Computed longitudinal speed of sound and volume per atom of crystals that contain selenium

Using SIESTA with PBEsol+D3(BJ), we calculated the longitudinal speed of sound and volume per atom of 14 crystals that contain selenium. Here are the numbers.

```
crystal       structure  longitudinal speed of sound (km/s)  volume per atom (Å³)
Zn2HgTe2Se        I-4m2                               3.378                 28.01
AlHgAsSe            R3m                               3.950                 24.99
HgCdSe2           P-4m2                               3.353                 27.39
Cs4SeS4           P-43m                               2.838                 34.85
MgSe        zinc blende                               4.628                 25.91
Zn4SeS3           P-43m                               5.238                 19.92
ZnHgSe2           P-4m2                               3.659                 24.59
Cd4HgSe5          I-4m2                               3.479                 28.09
Zn4Te3Se          P-43m                               3.874                 26.48
MgCd4Se5          I-4m2                               3.761                 27.50
CdSe        zinc blende                               3.585                 27.05
MgCdSe2           P-4m2                               3.963                 26.91
Zn4CdSe3S2        I-4m2                               4.618                 22.04
Cd3HgSe2S2         Pmm2                               3.603                 26.05
```

As a rule of thumb for this table, the larger the volume per atom, the lower the longitudinal speed of sound, although the trend is not strict. The trend does not hold for MgCdSe2 and ZnHgSe2. The volume per atom is 26.91 Å³ for MgCdSe2 and 24.59 Å³ for ZnHgSe2, while the longitudinal speed of sound is 3.963 km/s for MgCdSe2, which is higher than the 3.659 km/s of ZnHgSe2. Likewise, Cd4HgSe5 has a larger volume per atom than HgCdSe2 (28.09 Å³ vs. 27.39 Å³) but a longitudinal speed of sound that is higher (3.479 km/s vs. 3.353 km/s). For the longitudinal speed of sound, the range runs from 2.838 km/s for Cs4SeS4 up to 5.238 km/s for Zn4SeS3. With volumes per atom of 25.91 Å³ and 26.05 Å³, MgSe and Cd3HgSe2S2 are almost level, but the longitudinal speed of sound separates them clearly: 4.628 km/s against 3.603 km/s.